The following table contains 7 point defects in crystals that contain chromium. For each, the distance to the site's neighbours, change in volume per atom and gap between filled and empty levels were computed with PBE in the unnamed plane-wave code.

\begin{tabular}{lrrrrr}
\hline
crystal & crystal structure & defect & mean distance to neighbours (Å) & change in volume (\%) & gap between filled and empty levels (eV) \\
\hline
NaLiCr2O4 & P-1 & Pb-doped, cell of 32 atoms & 2.32 & 7.092 & 0.28 \\
ZnCr2O4 & I4\_1/amd & P-doped, cell of 28 atoms & 2.24 & 3.617 & 0.06 \\
CrAgSe2 & R3m & Pb-doped, +1\% biaxial strain in the (0001) plane, cell of 28 atoms & 2.99 & 3.073 & 0.00 \\
Cr4AlCuS8 & F-43m & Sn-doped, cell of 28 atoms & 2.61 & 2.430 & 0.00 \\
ZnCr2S4 & spinel & Sb-doped, cell of 28 atoms & 2.62 & 1.952 & 0.00 \\
KCrP2S7 & C2 & 7.14\% As & 2.29 & 0.601 & 0.79 \\
LiCrO2 & C2/m & N-doped, cell of 32 atoms & 2.05 & -0.054 & 0.15 \\
\hline
\end{tabular}

For Pb-doped NaLiCr2O4 and KCrP2S7 with 7.14% As, the distance to the site's neighbours values of 2.32 Å and 2.29 Å are nearly equal, whereas the gap between filled and empty levels values of 0.28 eV and 0.79 eV are not. Across the table, the gap between filled and empty levels tends to decrease as the distance to the site's neighbours increases, though not in every case.

One departure from the trend concerns Pb-doped NaLiCr2O4 and P-doped ZnCr2O4. With a distance to the site's neighbours of 2.32 Å, Pb-doped NaLiCr2O4 lies above P-doped ZnCr2O4 at 2.24 Å, but its gap between filled and empty levels, 0.28 eV, is larger than that of P-doped ZnCr2O4, 0.06 eV. Another exception is found for KCrP2S7 with 7.14% As and N-doped LiCrO2. Although KCrP2S7 with 7.14% As has the larger distance to the site's neighbours, at 2.29 Å against 2.05 Å, its gap between filled and empty levels of 0.79 eV is larger than the 0.15 eV obtained for N-doped LiCrO2.